Minimum optical phonon frequency and elastic constant C11 of crystals with the Heusler structure

I ran PBEsol calculations in SIESTA 5.4.2 for 8 crystals with the Heusler structure, and the table gives the resulting minimum optical phonon frequency and elastic constant C11. The mean atomic mass was not a result of the calculations but followed from the formula.

| crystal | min. optical phonon at Γ (cm⁻¹) | C11 (GPa) | mean atomic mass (u) |
|---|---|---|---|
| MgCdAg2 | 104.8 | 100 | 88 |
| Li2CdPb | 83.3 | 53 | 83 |
| AlNi2Ag | 193.9 | 163 | 63 |
| Mg2CdCu | 98.5 | 77 | 56 |
| RbLi2Sb | 91.8 | 60 | 55 |
| Li2CuSb | 81.7 | 50 | 50 |
| NaLi2As | 165.1 | 65 | 28 |
| NaLi2P | 196.8 | 73 | 17 |

There was a general tendency for a higher minimum optical phonon frequency to go with a higher elastic constant C11. This did not hold for NaLi2As compared with Mg2CdCu. With a higher minimum optical phonon frequency of 165.1 cm⁻¹ against 98.5 cm⁻¹, NaLi2As still had a lower elastic constant C11, 65 GPa against 77 GPa. I found a further exception in NaLi2P compared with MgCdAg2. The minimum optical phonon frequency of NaLi2P was higher (196.8 cm⁻¹ vs. 104.8 cm⁻¹), but the elastic constant C11 of NaLi2P was lower (73 GPa vs. 100 GPa). With almost equal minimum optical phonon frequency, 193.9 cm⁻¹ for AlNi2Ag and 196.8 cm⁻¹ for NaLi2P, the two still differed clearly in elastic constant C11, 163 GPa against 73 GPa.